Calculated density of states near the Fermi level and net spin moment per atom of films with (111) faces that contain nickel

We calculated the density of states near the Fermi level and net spin moment per atom of 6 films with (111) faces that contain nickel using LDA (VWN) as implemented in FLEUR. The table below collects the values. The atomic positions and cells came from an earlier relaxation with PBE.

```
crystal         crystal structure                     film  DOS within 0.2 eV of the Fermi level (states/eV per atom)  net moment per atom (μB)
Fe5Ni9Pd6(111)                  –  10 Å, Pd at the surface                                                       0.85                       1.1
Fe5Ni9Pt6(111)                  –  10 Å, Pt at the surface                                                       0.86                       1.1
FeNi3(111)                      –  10 Å, Ni at the surface                                                       0.93                       1.2
Fe5Co6Ni9(111)                  –  10 Å, Co at the surface                                                       1.04                       1.5
Co5Ni2(111)                     –  14 Å, Ni at the surface                                                       1.29                       1.4
Ni(111)                       fcc                   12.2 Å                                                       1.88                       0.7
```

The highest density of states near the Fermi level belonged to Ni(111) (1.88 states/eV per atom), the lowest to Fe5Ni9Pd6(111) (0.85 states/eV per atom). No clear link between the density of states near the Fermi level and the net spin moment per atom emerged from these values.